**Table of volume per atom, Young's modulus and longitudinal speed of sound for crystals of space group P4/mmm**

Calculated volume per atom, Young's modulus and longitudinal speed of sound of 11 crystals of space group P4/mmm (PBE, SIESTA). The mean atomic mass is not calculated but follows from the formula.

```json
[
  {"crystal": "AgPt", "volume per atom (Å³)": 16.64, "Young's modulus (GPa)": 75.3, "mean atomic mass (u)": 151, "longitudinal speed of sound (km/s)": 3.5},
  {"crystal": "Pb2SeS", "volume per atom (Å³)": 29.21, "Young's modulus (GPa)": 71.3, "mean atomic mass (u)": 131, "longitudinal speed of sound (km/s)": 3.4},
  {"crystal": "La2MgZn", "volume per atom (Å³)": 28.70, "Young's modulus (GPa)": 59.5, "mean atomic mass (u)": 92, "longitudinal speed of sound (km/s)": 3.7},
  {"crystal": "ScZrRu6C2", "volume per atom (Å³)": 13.70, "Young's modulus (GPa)": 380.1, "mean atomic mass (u)": 77, "longitudinal speed of sound (km/s)": 7.0},
  {"crystal": "HfTiN2", "volume per atom (Å³)": 10.85, "Young's modulus (GPa)": 414.9, "mean atomic mass (u)": 64, "longitudinal speed of sound (km/s)": 7.1},
  {"crystal": "Sc2AlRu", "volume per atom (Å³)": 17.84, "Young's modulus (GPa)": 151.2, "mean atomic mass (u)": 54, "longitudinal speed of sound (km/s)": 6.1},
  {"crystal": "TiAl6W", "volume per atom (Å³)": 15.49, "Young's modulus (GPa)": 221.2, "mean atomic mass (u)": 49, "longitudinal speed of sound (km/s)": 6.8},
  {"crystal": "Li2MgSn", "volume per atom (Å³)": 19.54, "Young's modulus (GPa)": 51.9, "mean atomic mass (u)": 39, "longitudinal speed of sound (km/s)": 4.2},
  {"crystal": "Ca2AsH", "volume per atom (Å³)": 22.35, "Young's modulus (GPa)": 74.7, "mean atomic mass (u)": 39, "longitudinal speed of sound (km/s)": 5.4},
  {"crystal": "CaCuO2", "volume per atom (Å³)": 12.19, "Young's modulus (GPa)": 166.7, "mean atomic mass (u)": 34, "longitudinal speed of sound (km/s)": 6.7},
  {"crystal": "Li5GaTeN2", "volume per atom (Å³)": 16.33, "Young's modulus (GPa)": 52.4, "mean atomic mass (u)": 29, "longitudinal speed of sound (km/s)": 4.6}
]
```

Where the Young's modulus is higher, the longitudinal speed of sound is mostly higher as well. AgPt is an exception: its Young's modulus is higher than that of Li5GaTeN2 (75.3 GPa against 52.4 GPa), yet its longitudinal speed of sound is lower (3.5 km/s against 4.6 km/s).